Calculated formation energy and transverse speed of sound of crystals of space group Pm-3n

This table holds 13 crystals of space group Pm-3n. The formation energy and transverse speed of sound shown for each were calculated with PBEsol in Quantum ESPRESSO.

| crystal | formation energy (eV/atom) | transverse speed of sound (km/s) |
|---|---|---|
| Ti3Sb | -0.44 | 2.11 |
| Zr3Au | -0.39 | 2.49 |
| Hf3Ge | -0.28 | 1.95 |
| Zr3Hg | -0.27 | 2.65 |
| AlMo3 | -0.24 | 3.86 |
| Ti3Hg | -0.21 | 3.01 |
| Mo3Ge | -0.20 | 3.58 |
| GaMo3 | -0.20 | 3.57 |
| PtMo3 | -0.14 | 2.70 |
| V3Au | -0.08 | 2.69 |
| Ta3Au | -0.07 | 2.07 |
| TiMo3 | 0.00 | 2.79 |
| AgMo3 | 0.37 | 2.52 |

I find no clear connection between transverse speed of sound and formation energy among these crystals.